This file holds Debye temperature, lattice parameter b and longitudinal speed of sound for 11 crystals of space group P2/m that contain nitrogen. The values come from MACE-MPA-0 calculations run in MACE 0.3.16.

\begin{tabular}{lrrr}
\hline
crystal & elastic Debye temperature (K) & b (Å) & longitudinal speed of sound (km/s) \\
\hline
ZrHfTi2N4 & 594.81 & 3.1356 & 7.2 \\
ZrTa2NbN4 & 347.23 & 3.1603 & 6.0 \\
TiTa2NbN4 & 425.48 & 3.0553 & 6.1 \\
HfTa2NbN4 & 327.17 & 3.1548 & 5.6 \\
Zr2HfN3 & 537.78 & 3.2404 & 6.8 \\
Sc2AlInN4 & 711.70 & 3.1671 & 8.3 \\
Y2Sc2AlInN6 & 632.62 & 3.3076 & 7.7 \\
TiMo3N4 & 704.49 & 2.8537 & 8.6 \\
Ta2W2CN & 339.97 & 3.0655 & 5.0 \\
ScAl2InN4 & 736.49 & 3.0913 & 8.4 \\
NbCrMo2N4 & 674.33 & 2.8410 & 8.1 \\
\hline
\end{tabular}

The largest lattice parameter b belongs to Y2Sc2AlInN6 (3.3076 Å). The smallest lattice parameter b belongs to NbCrMo2N4 (2.8410 Å). In this table, the longitudinal speed of sound says little about the lattice parameter b.

For the 3 crystals that contain indium, the lattice parameter b averages 3.1887 Å. For the remaining crystals it averages 3.0633 Å. Series with one element going down a group: TiTa2NbN4 3.0553 Å, ZrTa2NbN4 3.1603 Å, HfTa2NbN4 3.1548 Å. The lattice parameter b neither rises nor falls all the way. Not all of these crystals may be possible to make. Calculations of this kind do not show this. Some exist only on paper.